This table holds 11 sheets that contain scandium. The layer spacing and mean nearest-neighbour distance shown for each were calculated with MACE-MPA-0+D3(BJ) in MACE 0.3.16.

| crystal | form | layer spacing (Å) | mean nearest-neighbour distance (Å) |
|---|---|---|---|
| Sc2Sb2Te5Se | 2 layers | 10.10 | 2.886 |
| Sc2Te3 | 2 layers | 10.03 | 2.867 |
| ScBiTeSe2 | 2 layers | 9.63 | 2.830 |
| ScSbTeSe2 | parallel, Te over a deeper Se | 9.51 | 2.802 |
| Sc4Te3Se3 | 2 layers | 9.70 | 2.706 |
| ScAgBr4 | 2 layers | 6.25 | 2.685 |
| ScVAs2Br2 | 2 layers | 6.32 | 2.530 |
| LuScBr2O2 | 2 layers | 8.36 | 2.424 |
| ScSiSe3 | 4 layers | 6.66 | 2.366 |
| ScNbBr2N2 | 2 layers | 8.38 | 2.279 |
| ScAlO3 | 3 layers | 6.69 | 1.874 |

The largest layer spacing in the table belongs to Sc2Sb2Te5Se (10.10 Å), the smallest to ScAgBr4 (6.25 Å). Crystals with a larger mean nearest-neighbour distance mostly have a larger layer spacing as well.

There are exceptions, such as ScAgBr4 and ScNbBr2N2: ScAgBr4 has the larger mean nearest-neighbour distance (2.685 Å against 2.279 Å), yet its layer spacing is smaller (6.25 Å against 8.38 Å). ScVAs2Br2 and ScAlO3 do not follow the tendency either: ScVAs2Br2 has the larger mean nearest-neighbour distance (2.530 Å against 1.874 Å), yet its layer spacing is smaller (6.32 Å against 6.69 Å). Among the 5 crystals that contain tellurium, the layer spacing averages 9.79 Å. The remaining crystals average 7.11 Å.